The following table contains calculated birefringence, lattice parameter a and band gap for 10 crystals of space group I4/m. All calculations used PBEsol and were run in the unnamed code. The band gaps reported here, obtained with PBEsol, are likely to be somewhat smaller than the measured values.

```
crystal    birefringence, extraordinary less ordinary index   a (Å)  band gap (eV)
Sr2ZnWO6                                              0.010  5.5481            3.0
Sr2ZrTiO6                                             0.020  5.6102            2.7
ScTaPb2O6                                             0.028  5.6797            2.3
Ba2HfPbO6                                             0.023  5.9288            2.3
Ba2ZrPbO6                                             0.025  5.9419            2.2
Sr4CaO5                                              −0.001  7.9885            3.3
Ba4MgO5                                               0.010  8.2733            2.2
Ba4CdO5                                              −0.018  8.3771            2.1
Ba4CaO5                                               0.004  8.4567            2.0
Ba4PbO5                                               0.148  8.5717            2.1
```

For the crystals considered here, knowing the lattice parameter a gives little indication of the birefringence. A mean birefringence of 0.056 is found for the 4 crystals that contain lead, and a mean of 0.004 for all others.

Ba4CaO5 and Ba4PbO5 have almost the same lattice parameter a (8.4567 Å and 8.5717 Å) but clearly different values of birefringence (0.004 and 0.148). The values of birefringence span the interval between -0.018, for Ba4CdO5, and 0.148, for Ba4PbO5.